The values in the table come from r2SCAN calculations in the unnamed code and give the electron mean free path at 300 K and lattice parameter a of 8 crystals of space group Pm-3m that contain carbon.

| crystal | electron mean free path at 300 K (nm) | a (Å) |
|---|---|---|
| Ti3InC | 4 | 4.2314 |
| Ti3CdC | 4 | 4.2223 |
| Ti4CN3 | 5 | 4.2541 |
| HfTi3CN3 | 5 | 4.3430 |
| Zr4CN3 | 6 | 4.6169 |
| Ti3TaC4 | 10 | 4.3656 |
| Hf3TaC4 | 10 | 4.5885 |
| Mg3InC | 13 | 4.4657 |

The lattice parameter a ranges from 4.2223 Å for Ti3CdC to 4.6169 Å for Zr4CN3. In most cases, a crystal with a larger lattice parameter a also has a longer electron mean free path at 300 K. An exception is Zr4CN3: its lattice parameter a of 4.6169 Å is larger than that of Mg3InC (4.4657 Å), while its electron mean free path at 300 K of 6 nm is shorter than that of Mg3InC (13 nm). Splitting the table, we find a mean lattice parameter a of 4.2833 Å for the 5 crystals that contain titanium and of 4.5570 Å for the rest.